# Band gaps for a set of crystals that contain potassium

For 14 crystals that contain potassium, the band gaps given here were calculated with LDA, using SIESTA. Before these calculations, the structures were relaxed with PBE. The column for mean atomic mass needs no calculation, since it follows from the chemical formula. The band gaps given by LDA are as a rule smaller than measured band gaps. Whether each of these crystals can actually be made is not decided by such calculations, and some exist only on paper.

| crystal | structure | mean atomic mass (u) | band gap (eV) |
|---|---|---|---|
| K2CoAgF6 | Fm-3m | 35.90 | 0.0 |
| K3Nb2BiO9 | P4mm | 43.74 | 0.0 |
| KW3O9 | P6mm | 56.51 | 0.0 |
| K4Cd2CS2 | P4/mmm | 50.82 | 0.0 |
| KScNb2O6 | P4/mmm | 36.59 | 0.0 |
| K3TaNb2O9 | P4mm | 41.87 | 1.3 |
| KNbO3 | cubic perovskite | 36.00 | 1.3 |
| K2TaNbO6 | P4mm | 44.80 | 1.4 |
| KScZr2O6 | P4/mmm | 36.25 | 1.6 |
| KScHf2O6 | P4/mmm | 53.70 | 1.7 |
| K2TaNbO6 | R3m | 44.80 | 2.1 |
| K2TaAgS4 | Fddd | 61.91 | 2.4 |
| KNbO3 | C2/m | 36.00 | 3.3 |
| K3CO3F | R-3c | 24.54 | 3.5 |

K2CoAgF6 and KScZr2O6 differ little in mean atomic mass (35.90 u and 36.25 u) but clearly in band gap (0.0 eV and 1.6 eV). For the crystals listed, the mean atomic mass and the band gap appear to be unrelated in any clear way.